# A table of band gaps for crystals that contain aluminium

Using G0W0@PBE in ABINIT, we calculated the band gaps of 10 crystals that contain aluminium, and the results are listed below. The structures used here had been relaxed beforehand with a different method, PBEsol. The column for mean atomic mass is taken from the formula of each crystal, not from the calculations.

\begin{tabular}{lrr}
\hline
crystal & band gap (eV) & mean atomic mass (u) \\
\hline
Al2GaSbP2 (P3m1) & 0.6 & 51 \\
Al3SbAsP (Cm) & 1.5 & 51 \\
AlIn2AsP2 (Cm) & 1.6 & 66 \\
Al2InAs2P (Cm) & 1.9 & 58 \\
InAlN2 (P4/mmm) & 1.9 & 42 \\
Al3As2P (P3m1) & 2.0 & 44 \\
YAlN2 (P3m1) & 2.5 & 36 \\
Al2InN3 (P-3m1) & 3.5 & 35 \\
GaAlN2 (P-4m2) & 4.1 & 31 \\
YAlO3 (P3m1) & 4.5 & 33 \\
\hline
\end{tabular}

In most cases, the crystals with a higher mean atomic mass show a smaller band gap. Counterexample: AlIn2AsP2, mean atomic mass 66 u, band gap 1.6 eV, against Al2GaSbP2, mean atomic mass 51 u, band gap 0.6 eV. The mean atomic mass is higher for AlIn2AsP2, the band gap larger. At the top end of the band gap range sits YAlO3 with 4.5 eV, and at the bottom end sits Al2GaSbP2 with 0.6 eV.